In the following table, 12 crystals of space group Cm that contain phosphorus are compared by their density and mean nearest-neighbour distance. These values come from calculations with LDA in CP2K 2026.2. The mean atomic mass in the table is not a result of the calculations. It follows directly from the formula of each crystal.

| crystal | mean atomic mass (u) | density (g/cm³) | mean nearest-neighbour distance (Å) |
|---|---|---|---|
| Al5BP6 | 28 | 2.504 | 2.184 |
| Al2B3PN4 | 17 | 2.688 | 1.531 |
| Al7As2P3N2 | 33 | 3.198 | 2.154 |
| GaAlP2 | 40 | 3.316 | 2.342 |
| Al5InAs2P4 | 44 | 3.368 | 2.380 |
| Al4As3P | 45 | 3.476 | 2.396 |
| Al5InP3N3 | 32 | 3.501 | 2.060 |
| AlGa3InAs3P2 | 64 | 4.772 | 2.393 |
| GaInAsP | 73 | 5.122 | 2.419 |
| Ga7As2P3N2 | 54 | 5.138 | 2.178 |
| Ga2InSbAsP | 80 | 5.384 | 2.434 |
| In7As2P3N2 | 77 | 5.713 | 2.375 |

Looking at the mean nearest-neighbour distance, the two ends of the range are Ga2InSbAsP with 2.434 Å and Al2B3PN4 with 1.531 Å. The mean nearest-neighbour distance and the mean atomic mass seem to follow each other: in most cases, a crystal with a larger mean nearest-neighbour distance also has a higher mean atomic mass. An exception is Al4As3P: its mean nearest-neighbour distance is larger than that of In7As2P3N2 (2.396 Å against 2.375 Å), yet its mean atomic mass is lower (45 u against 77 u). For Al7As2P3N2 2.154 Å, Ga7As2P3N2 2.178 Å, In7As2P3N2 2.375 Å, where only one element is replaced by the next one down its group, the mean nearest-neighbour distance goes up with each step. The mean atomic mass of GaAlP2 is 40 u and that of In7As2P3N2 is 77 u, a clear difference, even though their mean nearest-neighbour distance is nearly the same (2.342 Å and 2.375 Å).